# Point defects in crystals that contain hafnium and their change in volume per atom, maximum gap near the Fermi level and maximum atomic spin moment

The table holds calculated change in volume per atom, maximum gap near the Fermi level and maximum atomic spin moment. It covers 8 point defects in crystals that contain hafnium. The calculations used PBEsol in the unnamed code.

```
crystal	crystal structure	defect	change in volume (%)	max. gap near the Fermi level (eV)	max. spin moment of an atom (μB)
Hf3Ge3N8	Imm2	3.12% C	0.574	0.451	0.326
Ba2HfTiO6	Pmm2	16.7% N	0.720	1.091	0.556
HfO2	P4_2/nmc	25% Co	-1.535	2.043	2.975
HfTi3O8	C222	V-doped, cell of 36 atoms	-0.266	2.118	0.710
HfPbO3	R3c	Ag-doped, cell of 30 atoms	-2.268	2.814	0.158
ZrHf3O8	Pmm2	Bi-doped, cell of 24 atoms	3.129	3.215	0.120
ThHf2O6	P-31m	2.78% N	0.315	3.230	0.593
Zr2HfGeO8	Pm	Sc-doped, cell of 24 atoms	-0.960	3.992	0.232
```

In this table the maximum atomic spin moment and the change in volume per atom show no clear relation. Of all entries, Bi-doped ZrHf3O8 has the largest change in volume per atom: 3.129 %. At the other end is Ag-doped HfPbO3, with -2.268 %.